**Density of states near the Fermi level and surface energy of films with (010) faces that contain silicon from calculation**

We calculated the density of states near the Fermi level and surface energy of 16 films with (010) faces that contain silicon with PBEsol, using Quantum ESPRESSO 7.5, and collect the results in the table below.

```
crystal	crystal structure	film	DOS within 0.2 eV of the Fermi level (states/eV per atom)	surface energy (J/m²)
ZrWSi(010)	Ima2	9.4 Å	0.868	2.93
HfPtSi2(010)	Pmc2_1	6.8 Å	0.675	2.65
CoNi3Si2(010)	P2_1/m	7.3 Å	0.704	2.49
TiSi2(010)	Fddd	12.3 Å	0.502	2.20
CoNiSi2(010)	Pmc2_1	17.3 Å	0.418	3.32
PtIrSi2(010)	P2_1/m	5.3 Å	0.434	2.12
MgSi(010)	P-1	11.5 Å	0.256	0.79
PdPtSi2(010)	Pmc2_1	12.0 Å	0.482	2.25
Si2GeSn(010)	Cm	10.3 Å	0.406	0.73
NiPtSiGe(010)	Pmc2_1	17.6 Å	0.437	2.11
CoCuSiGe(010)	Pmc2_1	17.2 Å	0.475	1.75
PtSi(010)	Pnma	10.8 Å	0.320	1.71
Ti2NiPtSi2(010)	P2_1/m	7.4 Å	0.849	2.69
ZrTiSi2(010)	Pmn2_1	13.4 Å	0.556	2.68
TiMoSi2(010)	P2_1/m	8.0 Å	0.811	2.34
PdPtSi(010)	Amm2	14.9 Å	0.253	2.04
```

For the majority of entries, a crystal whose surface energy is higher than that of another also has a higher density of states near the Fermi level. Comparing CoNiSi2(010) and TiMoSi2(010) shows a deviation from this behaviour, since CoNiSi2(010) combines a higher surface energy (3.32 J/m² against 2.34 J/m²) with a density of states near the Fermi level that is lower (0.418 states/eV per atom against 0.811 states/eV per atom). Another deviation is found when PdPtSi(010) is compared with Si2GeSn(010). The higher surface energy belongs to PdPtSi(010) (2.04 J/m², compared with 0.73 J/m² for Si2GeSn(010)), but the density of states near the Fermi level of PdPtSi(010), 0.253 states/eV per atom, is lower than that of Si2GeSn(010), 0.406 states/eV per atom. A comparison of Ti2NiPtSi2(010) and ZrTiSi2(010) reveals a clear difference in density of states near the Fermi level (0.849 states/eV per atom and 0.556 states/eV per atom) despite nearly equal values of the surface energy (2.69 J/m² and 2.68 J/m²).